## Nitrogen interstitials: calculated maximum shift of a host atom and defect formation energy

Here we give the maximum shift of a host atom and defect formation energy for 19 nitrogen interstitials. These are calculated values, obtained with PET-OMAD-S in UPET.

| crystal | crystal structure | defect | max. shift of a host atom (Å) | defect formation energy (eV) |
|---|---|---|---|---|
| Nb2CN | P-3m1 | N interstitial, cell of 37 atoms | 0.62 | 3.672 |
| Y3Pd4 | R-3 | N interstitial, cell of 29 atoms | 0.21 | -0.457 |
| Pd | hcp | N interstitial, cell of 37 atoms | 0.07 | 0.756 |
| Ta5NbN6 | Cm | N interstitial, cell of 25 atoms | 0.09 | 0.948 |
| CuPt7 | Fm-3m | N interstitial, cell of 33 atoms | 0.25 | 2.256 |
| Ag3Au | I4/mmm | N interstitial, cell of 33 atoms | 0.18 | 3.478 |
| Si | I4_1/amd | N interstitial, cell of 33 atoms | 0.45 | 0.093 |
| HfN | NiAs type | N interstitial, cell of 37 atoms | 0.65 | 2.973 |
| LaAl3Au | I4mm | N interstitial, cell of 26 atoms | 0.31 | -1.385 |
| NbB2 | P6/mmm | N interstitial, cell of 25 atoms | 0.32 | 4.153 |
| AlGa5P2N4 | P3m1 | N interstitial, cell of 37 atoms | 0.54 | 1.431 |
| HfTi2N3 | I4/mmm | N interstitial, cell of 31 atoms | 0.65 | 2.975 |
| HfVN2 | P-6m2 | N interstitial, +2.4% biaxial strain in the (0001) plane, cell of 37 atoms | 0.64 | 2.729 |
| Hf3Ti3N4 | R32 | N interstitial, cell of 41 atoms | 0.15 | -2.975 |
| Zr3Hf2N5 | R-3m | N interstitial, cell of 31 atoms | 0.30 | 3.166 |
| TiTaNbC3 | P3m1 | N interstitial, cell of 25 atoms | 0.16 | 3.716 |
| Al3Cu2 | C2/m | N interstitial, cell of 36 atoms | 0.24 | -0.763 |
| TaNbC2 | R-3m | N interstitial, cell of 29 atoms | 0.26 | 3.594 |
| Nb | bcc | N interstitial, cell of 33 atoms | 0.39 | -2.532 |

Set against the defect formation energy, the maximum shift of a host atom of these crystals shows no evident trend. Although the defect formation energy of the N interstitial in Nb2CN (3.672 eV) is close to that of the N interstitial in TiTaNbC3 (3.716 eV), their maximum shift of a host atom differs clearly, at 0.62 Å and 0.16 Å. We treat the defects as neutral, with energies for atoms exchanged with the pure elements.